### Minimum direct gaps of crystals of space group C2/m that contain oxygen

The table lists 7 crystals of space group C2/m that contain oxygen together with their minimum direct gaps, as calculated with RPBE in GPAW. For the geometry, we relied on structures relaxed earlier with PBEsol. The mean atomic mass needs no calculation, since the formula fixes it.

```
crystal,minimum direct gap (eV),mean atomic mass (u)
In2Si2O7,3.12,36.16
Y2Si2O7,5.26,31.45
Ga4SiO8,2.80,33.46
Ga4SnO8,2.32,40.43
HfGa4O8,3.06,45.03
Ga4GeO8,2.44,36.89
AlGaO3,3.69,28.94
```

- Of the crystals in the table, Y2Si2O7 has the largest minimum direct gap, at 5.26 eV, and Ga4SnO8 the smallest, at 2.32 eV.
- As a rough rule here, the larger the minimum direct gap, the lower the mean atomic mass.
- A case that breaks the pattern is HfGa4O8 next to Ga4GeO8. Its minimum direct gap is larger, 3.06 eV compared with 2.44 eV, and still its mean atomic mass is higher, 45.03 u compared with 36.89 u.
- In2Si2O7 and HfGa4O8 have almost the same minimum direct gap (3.12 eV and 3.06 eV), but their mean atomic mass differs clearly, 36.16 u against 45.03 u.
- If we take only the 3 crystals that contain silicon, their mean minimum direct gap is 3.73 eV, while the rest of the table averages 2.88 eV.
- Here is the minimum direct gap along one group: Ga4SiO8 2.80 eV, Ga4GeO8 2.44 eV, Ga4SnO8 2.32 eV. It decreases at every step.